We use the unnamed code to calculate, with r2SCAN, the mean nearest-neighbour distance and basal-plane Drude plasma energy of 11 crystals that contain indium. The table collects the results.

<table>
<tr><th>crystal</th><th>structure</th><th>mean nearest-neighbour distance (Å)</th><th>basal-plane Drude plasma energy (eV)</th></tr>
<tr><td>InAuSn2</td><td>P4/mmm</td><td>3.20</td><td>8.8</td></tr>
<tr><td>V2In</td><td>I4/mmm</td><td>2.62</td><td>4.9</td></tr>
<tr><td>InCd2N</td><td>R-3m</td><td>2.54</td><td>5.4</td></tr>
<tr><td>In2CuAg</td><td>P3m1</td><td>2.74</td><td>8.3</td></tr>
<tr><td>InCuPd2</td><td>I4/mmm</td><td>2.74</td><td>6.2</td></tr>
<tr><td>InNiCu2</td><td>P4/mmm</td><td>2.62</td><td>7.1</td></tr>
<tr><td>In2Cu</td><td>P4/mmm</td><td>2.74</td><td>8.0</td></tr>
<tr><td>In2Ni3Au</td><td>P6/mmm</td><td>2.59</td><td>4.3</td></tr>
<tr><td>In2Ag</td><td>P4/mmm</td><td>2.90</td><td>7.7</td></tr>
<tr><td>InCuAu2</td><td>P4/mmm</td><td>2.85</td><td>8.4</td></tr>
<tr><td>In2Au</td><td>P4/mmm</td><td>2.89</td><td>7.1</td></tr>
</table>

On the whole, the crystals with the higher basal-plane Drude plasma energy also have the larger mean nearest-neighbour distance. The tendency fails for In2CuAg against In2Au: the basal-plane Drude plasma energy of In2CuAg is higher (8.3 eV versus 7.1 eV), and still its mean nearest-neighbour distance is smaller (2.74 Å versus 2.89 Å). InAuSn2 has the highest basal-plane Drude plasma energy in the table, 8.8 eV, and In2Ni3Au has the lowest basal-plane Drude plasma energy, 4.3 eV.